## Table of volume per atom, minimum optical phonon frequency, minimum direct gap and density for crystals of space group Cmm2

The table lists the volume per atom, minimum optical phonon frequency, minimum direct gap and density of 8 crystals of space group Cmm2, calculated with PBEsol in the unnamed plane-wave code.

| crystal | volume per atom (Å³) | min. optical phonon at Γ (cm⁻¹) | minimum direct gap (eV) | density (g/cm³) |
|---|---|---|---|---|
| SiGe2PbO8 | 10.08 | 95.71 | 0.76 | 6.98 |
| Zn2Hg3Pb3Se8 | 30.36 | -25.54 | 0.77 | 6.79 |
| Ta2MoO8 | 13.77 | -302.84 | 1.62 | 6.42 |
| Nb2MoO8 | 13.89 | -280.80 | 1.74 | 4.45 |
| Zr2TiGeO8 | 11.27 | 36.45 | 2.14 | 5.29 |
| ZrSiGe2O8 | 9.85 | 52.51 | 2.23 | 5.51 |
| ZrHfTi2O8 | 11.44 | 41.63 | 2.46 | 5.97 |
| Zr2SiGeO8 | 10.59 | -32.06 | 2.53 | 5.37 |

Where the volume per atom is larger, the minimum optical phonon frequency is mostly lower. Against this, Zn2Hg3Pb3Se8 has a larger volume per atom than Ta2MoO8 (30.36 Å³ against 13.77 Å³) but a higher minimum optical phonon frequency (-25.54 cm⁻¹ against -302.84 cm⁻¹). The same reversal holds for ZrHfTi2O8 relative to Zr2SiGeO8: a larger volume per atom (11.44 Å³ against 10.59 Å³) together with a higher minimum optical phonon frequency (41.63 cm⁻¹ against -32.06 cm⁻¹). The minimum optical phonon frequency is highest for SiGe2PbO8 and lowest for Ta2MoO8, at 95.71 cm⁻¹ and -302.84 cm⁻¹. The minimum optical phonon frequency averages 38.15 cm⁻¹ among the 4 crystals that contain germanium and -141.89 cm⁻¹ among the others.

Where a frequency in the table is negative, the mode is imaginary and the structure as given is not stable.